Calculated band gap, mean nearest-neighbour distance and formation energy of crystals that contain lithium

VASP 6.6.1 calculations with PBEsol gave the band gap, mean nearest-neighbour distance and formation energy of the 7 crystals that contain lithium tabulated below. The formula, not the calculation, gives the mean atomic mass.

| crystal | band gap (eV) | mean nearest-neighbour distance (Å) | mean atomic mass (u) | formation energy (eV/atom) |
|---|---|---|---|---|
| Na2Li (P-3m1) | 0.0 | 3.3374 | 18 | 0.04 |
| Li4Al4SiGe3 (P-43m) | 0.0 | 2.5635 | 32 | −0.28 |
| Li4AlCu2Ag (R-3m) | 0.0 | 2.5474 | 36 | −0.04 |
| LiPtF6 (R-3) | 0.0 | 1.9177 | 40 | −1.72 |
| LiInO (C2/m) | 0.0 | 1.9775 | 46 | −1.11 |
| Ba2NaCa4LiN2 (Amm2) | 0.0 | 2.7074 | 49 | −0.42 |
| NaLiLa2Hf4O12 (P1) | 3.8 | 2.1091 | 61 | −3.39 |

- Of these crystals, Na2Li has the largest mean nearest-neighbour distance, at 3.3374 Å, and LiPtF6 the smallest mean nearest-neighbour distance, at 1.9177 Å.
- The formation energy mostly follows the mean nearest-neighbour distance, being higher in crystals whose mean nearest-neighbour distance is larger.
- Against this, Ba2NaCa4LiN2 has a larger mean nearest-neighbour distance than Li4AlCu2Ag (2.7074 Å against 2.5474 Å) but a lower formation energy (−0.42 eV/atom against −0.04 eV/atom).

Such calculations leave open whether all of these crystals can be made, and some have never existed beyond paper.